# Computed values for nickel-doped crystals: density of states near the Fermi level and substitution energy

The density of states near the Fermi level and substitution energy of 10 nickel-doped crystals are shown below. They were computed with GPAW at the PBEsol level.

```
crystal     crystal structure                      defect  DOS within 0.4 eV of the Fermi level (states/eV per atom)  substitution energy (eV)
HfCo2Si2               I4/mmm  Ni-doped, cell of 25 atoms                                                       0.57                       0.1
WSi2                   I4/mmm  Ni-doped, cell of 27 atoms                                                       0.32                       1.4
ZrMo2             cubic Laves  Ni-doped, cell of 24 atoms                                                       0.77                       0.3
BaCu2As2               I4/mmm  Ni-doped, cell of 25 atoms                                                       0.45                      -0.4
Au                        hcp  Ni-doped, cell of 36 atoms                                                       0.39                       0.4
Al4CuIr                  I422  Ni-doped, cell of 24 atoms                                                       0.39                       0.6
Li4In2CoCu                R3m  Ni-doped, cell of 32 atoms                                                       0.54                       0.4
Hg4Pt                   Im-3m  Ni-doped, cell of 25 atoms                                                       0.22                       0.6
TaSi2                  P6_422  Ni-doped, cell of 27 atoms                                                       0.32                       0.8
ScCo2Si2               I4/mmm  Ni-doped, cell of 25 atoms                                                       0.58                       0.1
```

Ni-doped ZrMo2 has the highest density of states near the Fermi level in the table (0.77 states/eV per atom). The lowest belongs to Ni-doped Hg4Pt (0.22 states/eV per atom). Crystals with a higher density of states near the Fermi level mostly have a lower substitution energy. The tendency does not hold for Ni-doped ZrMo2 and Ni-doped BaCu2As2. The density of states near the Fermi level of Ni-doped ZrMo2 is higher: 0.77 states/eV per atom against 0.45 states/eV per atom. But its substitution energy is higher: 0.3 eV against -0.4 eV. The mean density of states near the Fermi level is 0.56 states/eV per atom for the 3 crystals that contain cobalt. It is 0.41 states/eV per atom for the rest.

The defect energies assume neutral defects. Atoms are exchanged with the pure elements.